**Table of mean nearest-neighbour distance and surface energy for films with (100) faces**

This section records the mean nearest-neighbour distance and surface energy calculated for 16 films with (100) faces. All values came from SevenNet-0 calculations carried out in SevenNet 0.13.0.

```
crystal          crystal structure    film  mean nearest-neighbour distance (Å)  surface energy (J/m²)
CoCu4(100)                    C2/m  14.6 Å                                 2.49                   1.50
CaFe2As2(100)               I4/mmm   5.9 Å                                 2.42                   1.21
Mo2AsP(100)                 Pmn2_1   8.2 Å                                 2.42                   1.29
CoGe(100)                     C2/m  17.1 Å                                 2.39                   1.53
TiCoNiSi2(100)               I-4m2   7.1 Å                                 2.29                   1.75
Hf2SiC(100)                   Imm2   4.6 Å                                 2.19                   2.02
ZrHf3Ti2N6(100)               C2/m  14.1 Å                                 2.16                   2.38
Hf5NbN6(100)                  C2/m   4.7 Å                                 2.15                   2.37
HfO2(100)                 P4_2/nmc   5.4 Å                                 2.14                   1.60
TaNb3V2C6(100)                C2/m   9.2 Å                                 2.10                   2.62
TiMo3N2(100)                  Imm2   6.4 Å                                 2.03                   1.80
MgZnF4(100)                   Cmmm  16.8 Å                                 2.01                   0.45
IrO2(100)                   rutile   9.1 Å                                 1.95                   1.12
GaInO3(100)                   C2/m  19.4 Å                                 1.93                   0.37
Ga2O3(100)                    C2/m  12.1 Å                                 1.89                   0.45
SiO2(100)                     P2_1  13.1 Å                                 1.59                   1.69
```

Across these crystals, the mean nearest-neighbour distance varied without any evident pattern with respect to the surface energy. The mean nearest-neighbour distance ranged from 1.59 Å for SiO2(100) to 2.49 Å for CoCu4(100).